Listed here are 15 crystals of two elements with their Debye temperature, Poisson's ratio and mean nearest-neighbour distance. These are calculated values, obtained with PET-MAD-S 1.6 in UPET 0.3.1, not measurements.

| crystal | structure | elastic Debye temperature (K) | Poisson's ratio | mean nearest-neighbour distance (Å) |
|---|---|---|---|---|
| Ge3C | P3m1 | 417.73 | 0.24 | 2.124 |
| Ti4Al3 | P6_3/m | 510.43 | 0.24 | 2.720 |
| SiGe | Cm | 415.64 | 0.25 | 2.383 |
| SrSi2 | Pnma | 310.61 | 0.25 | 2.682 |
| SnP | I4mm | 305.58 | 0.26 | 2.591 |
| MoP | I4_1md | 529.29 | 0.26 | 2.449 |
| Mg3P2 | P-3m1 | 479.04 | 0.28 | 2.584 |
| NbPb2 | P6_222 | 231.02 | 0.28 | 3.021 |
| Ge5C7 | Cm | 464.12 | 0.30 | 1.756 |
| Nb2Ru | I4/mmm | 359.57 | 0.32 | 2.777 |
| TaCu5 | P6_322 | 334.26 | 0.34 | 2.558 |
| NbW | CsCl type | 268.20 | 0.34 | 2.808 |
| SrSn2 | P4_332 | 102.85 | 0.44 | 3.063 |
| NiSi | P2_13 | 250.02 | 0.45 | 2.317 |
| AuSn | CsCl type | 66.01 | 0.48 | 3.038 |

Of the crystals listed, MoP has the highest Debye temperature, at 529.29 K, and AuSn has the lowest Debye temperature, at 66.01 K. As a rule, crystals with a higher Poisson's ratio have a lower Debye temperature, though the tendency is not strict. One exception is Ge5C7. Its Poisson's ratio is higher than that of SrSi2 (0.30 against 0.25), yet its Debye temperature is higher (464.12 K against 310.61 K). Averaged over the 3 crystals that contain tin, the Debye temperature is 158.15 K, compared with 380.83 K for the rest.